### Minimum direct gaps across crystals of two elements

For 10 crystals of two elements, the table gives the minimum direct gaps as calculated with r2SCAN+D4 in VASP 6.6.1. All crystal structures had been relaxed with another method, PBE, before these runs. Mean atomic mass is fixed by the formula and is not a result of the calculations.

```
crystal,structure,mean atomic mass (u),minimum direct gap (eV)
MgF2,Pa-3,20.77,7.6
Si3N4,P6_3/m,20.04,5.1
KI,CsCl type,83.00,4.3
RbH,rock salt,43.24,3.3
SrH2,fluorite,29.88,3.3
MgTe,wurtzite,75.95,3.1
CsAu,CsCl type,164.94,2.0
HgTe,P3_121,164.09,0.9
HgTe,P3_221,164.09,0.9
NaSb,P2_1/c,72.38,0.8
```

In most cases, a crystal with a larger minimum direct gap has a lower mean atomic mass. CsAu goes against this: its minimum direct gap is larger than that of NaSb (2.0 eV against 0.8 eV), yet its mean atomic mass is higher (164.94 u against 72.38 u).

Averaged over the 3 crystals that contain tellurium, the minimum direct gap is 1.6 eV. For the others it is 3.8 eV. At 7.6 eV, the minimum direct gap of MgF2 is the largest in the table. At 0.8 eV, that of NaSb is the smallest.